### Crystals of three elements, with computed minimum optical phonon frequency and formation energy

The table below lists the minimum optical phonon frequency and formation energy of 9 crystals of three elements, as calculated with PBE in VASP 6.6.1.

```json
[
  {"crystal": "ZrHf3O8", "structure": "P-43m", "min. optical phonon at Γ (cm⁻¹)": -131, "formation energy (eV/atom)": -3.475},
  {"crystal": "LuGa3O6", "structure": "Cm", "min. optical phonon at Γ (cm⁻¹)": 63, "formation energy (eV/atom)": -2.278},
  {"crystal": "LiFeF4", "structure": "Cmmm", "min. optical phonon at Γ (cm⁻¹)": 73, "formation energy (eV/atom)": -2.415},
  {"crystal": "LiIO3", "structure": "P6_3", "min. optical phonon at Γ (cm⁻¹)": 82, "formation energy (eV/atom)": -1.012},
  {"crystal": "MnCoPd2", "structure": "Pmmm", "min. optical phonon at Γ (cm⁻¹)": 96, "formation energy (eV/atom)": -0.062},
  {"crystal": "LaAl3Cu", "structure": "I4mm", "min. optical phonon at Γ (cm⁻¹)": 105, "formation energy (eV/atom)": -0.487},
  {"crystal": "Zr2HfGa", "structure": "Heusler", "min. optical phonon at Γ (cm⁻¹)": 109, "formation energy (eV/atom)": -0.106},
  {"crystal": "V6NiCu", "structure": "Pm-3", "min. optical phonon at Γ (cm⁻¹)": 147, "formation energy (eV/atom)": -0.053},
  {"crystal": "TaCrC2", "structure": "P4/mmm", "min. optical phonon at Γ (cm⁻¹)": 163, "formation energy (eV/atom)": -0.216}
]
```

If the crystals are compared pairwise, the one with the higher formation energy mostly also has the higher minimum optical phonon frequency. Exceptions do occur. For MnCoPd2, a formation energy of -0.062 eV/atom is found together with a minimum optical phonon frequency of 96 cm⁻¹, and for TaCrC2, a formation energy of -0.216 eV/atom together with a minimum optical phonon frequency of 163 cm⁻¹. Thus MnCoPd2 has the higher formation energy, but its minimum optical phonon frequency is lower. The formation energy ranges from -3.475 eV/atom for ZrHf3O8 to -0.053 eV/atom for V6NiCu. If the crystals that contain oxygen are taken separately, 3 in number, their mean formation energy is found to be -2.255 eV/atom, compared with -0.556 eV/atom for the remainder.

A negative value in the phonon frequency column is to be read as an imaginary frequency. Such a frequency shows that the structure, as given, is not stable.